For 8 crystals of space group P3m1 that contain antimony, the table gives the density and volume per atom as obtained from PBE calculations carried out with VASP. The mean atomic mass in the table is not a result of the calculations but follows directly from the chemical formula.

| crystal | density (g/cm³) | volume per atom (Å³) | mean atomic mass (u) |
|---|---|---|---|
| AlInSbN2 | 5.81 | 16.7 | 58.3 |
| InSbSeS2 | 4.77 | 26.4 | 75.9 |
| Ga2SbAs | 5.19 | 26.9 | 84.0 |
| Al2Ga3Sb3 | 4.62 | 28.2 | 78.6 |
| GaBi2Sb3S | 6.89 | 30.5 | 126.4 |
| Al2InSb3 | 4.59 | 32.2 | 89.0 |
| GaSbTe2S | 4.88 | 32.6 | 95.7 |
| InSbTe3 | 6.09 | 33.8 | 123.9 |

The volume per atom and the mean atomic mass go roughly hand in hand: a larger volume per atom usually comes with a higher mean atomic mass. GaSbTe2S and GaBi2Sb3S show that the rule can fail. The volume per atom is larger for GaSbTe2S (32.6 Å³) than for GaBi2Sb3S (30.5 Å³), whereas the mean atomic mass is lower for GaSbTe2S (95.7 u) than for GaBi2Sb3S (126.4 u).